Table of calculated volume per atom, density, formation energy and density of states near the Fermi level: crystals that contain lithium

The following table gives the volume per atom, density, formation energy and density of states near the Fermi level of 9 crystals that contain lithium, as calculated in VASP with PBE.

| crystal | structure | volume per atom (Å³) | density (g/cm³) | formation energy (eV/atom) | DOS within 0.2 eV of the Fermi level (states/eV per atom) |
|---|---|---|---|---|---|
| Li2Au3Sn | C2/m | 17.8 | 11.224 | -0.419 | 0.3 |
| LiIn2Pt | Heusler | 18.1 | 9.884 | -0.497 | 0.3 |
| Li2AuBi | F-43m | 19.6 | 8.877 | -0.450 | 0.1 |
| Li2CdPt | F-43m | 16.3 | 8.190 | -0.459 | 0.3 |
| LiAg2 | CdI2 type | 16.9 | 7.275 | -0.128 | 0.3 |
| LiGa2Pd | Heusler | 14.8 | 7.070 | -0.520 | 0.3 |
| Li2CuF3 | I4/mmm | 10.4 | 3.566 | -2.171 | 0.1 |
| K2LiFeH6 | P4/mmm | 11.9 | 2.054 | 0.001 | 0.5 |
| Li3Mg5 | P3m1 | 21.8 | 1.355 | -0.022 | 0.4 |

- The formation energy and the density of states near the Fermi level mostly move in the same direction. A crystal with a higher formation energy usually also has a higher density of states near the Fermi level.
- One exception: Li2AuBi has a higher formation energy than LiGa2Pd (-0.450 eV/atom against -0.520 eV/atom), while the density of states near the Fermi level of Li2AuBi is lower (0.1 states/eV per atom against 0.3 states/eV per atom).
- The highest formation energy in the table belongs to K2LiFeH6 (0.001 eV/atom), and the lowest belongs to Li2CuF3 (-2.171 eV/atom).